We calculate the change in volume per atom and distance to the site's neighbours of 6 point defects in crystals that contain cadmium with TPSS in VASP 6.6.1, and the following table reports the results.

| crystal | crystal structure | defect | change in volume (%) | mean distance to neighbours (Å) |
|---|---|---|---|---|
| MgCd | Pmma | Hg-doped, cell of 32 atoms | −0.046 | 3.10 |
| CdCu2SnTe4 | I-42m | Pd-doped, cell of 32 atoms | 0.418 | 2.64 |
| CdHgTeS | Cm | 25% Ga, +1.5% biaxial strain in the (11-20) plane | −0.242 | 2.62 |
| Mg2Cd2HgTe5 | R3m | 16.7% Sb | 1.962 | 3.07 |
| Mg2CdAs2 | P-4m2 | 25% Ag | −1.118 | 3.09 |
| CdS | zinc blende | Se-doped, cell of 32 atoms | 0.848 | 2.66 |

Knowing the distance to the site's neighbours of a crystal in this table tells little about its change in volume per atom.